Listed below are 13 crystals that contain mercury with their Poisson's ratio, bulk modulus and elastic constant C13. All values were calculated with SevenNet-0 in SevenNet.

| crystal | structure | Poisson's ratio | bulk modulus (GPa) | C13 (GPa) |
|---|---|---|---|---|
| MgHgBi | P4/nmm | 0.432 | 37.6 | 38 |
| Hg2SnF6 | P-31m | 0.303 | 20.3 | 16 |
| Zn2HgTe2Se | P3m1 | 0.356 | 41.3 | 30 |
| Zn3CdHgS5 | R3m | 0.347 | 60.5 | 40 |
| MgHg7O8 | P3m1 | 0.431 | 82.6 | 77 |
| Mg3HgS4 | P3m1 | 0.339 | 50.7 | 36 |
| HgSbSe2 | R-3m | 0.405 | 50.2 | 40 |
| Mg3HgSe2S2 | P3m1 | 0.353 | 47.1 | 31 |
| RbHgCO3F | P-6m2 | 0.364 | 49.3 | 35 |
| Mg6HgO7 | I4/mmm | 0.314 | 149.5 | 103 |
| ScHgF4 | R-3m | 0.425 | 72.3 | 54 |
| CaHgC2O6 | R-3 | 0.413 | 76.2 | 59 |
| ZnCd2HgTe4 | P3m1 | 0.367 | 35.4 | 25 |

Where the elastic constant C13 is higher, the bulk modulus is mostly higher too. Against this tendency, MgHgBi has a higher elastic constant C13 than Mg3HgSe2S2 (38 GPa against 31 GPa) and still a lower bulk modulus (37.6 GPa against 47.1 GPa). The highest bulk modulus in the table is found for Mg6HgO7 (149.5 GPa), and the lowest for Hg2SnF6 (20.3 GPa).